A look at density and mean nearest-neighbour distance across crystals of space group Pn-3m

We calculated density and mean nearest-neighbour distance for 7 crystals of space group Pn-3m with PBE+D3(BJ), using CP2K 2026.2, and put the results in the table below. The mean atomic mass is fixed by the formula alone and isn't an output of the calculations.

| crystal | mean atomic mass (u) | density (g/cm³) | mean nearest-neighbour distance (Å) |
|---|---|---|---|
| Li2O | 10.0 | 1.4 | 1.78 |
| Zn3P2 | 51.6 | 4.8 | 2.44 |
| Zn3As2 | 69.2 | 5.7 | 2.55 |
| Zn3Sb2 | 87.9 | 5.9 | 2.73 |
| Cu2O | 47.7 | 6.1 | 1.85 |
| In2O | 81.9 | 6.1 | 2.21 |
| Ag2O | 77.2 | 7.1 | 2.07 |

The largest mean nearest-neighbour distance in the table belongs to Zn3Sb2, at 2.73 Å, and the smallest to Li2O, at 1.78 Å. Roughly speaking, crystals with a higher mean atomic mass tend to have a larger mean nearest-neighbour distance too. One exception is In2O against Zn3As2: In2O has the higher mean atomic mass (81.9 u versus 69.2 u), but its mean nearest-neighbour distance is smaller, 2.21 Å versus 2.55 Å.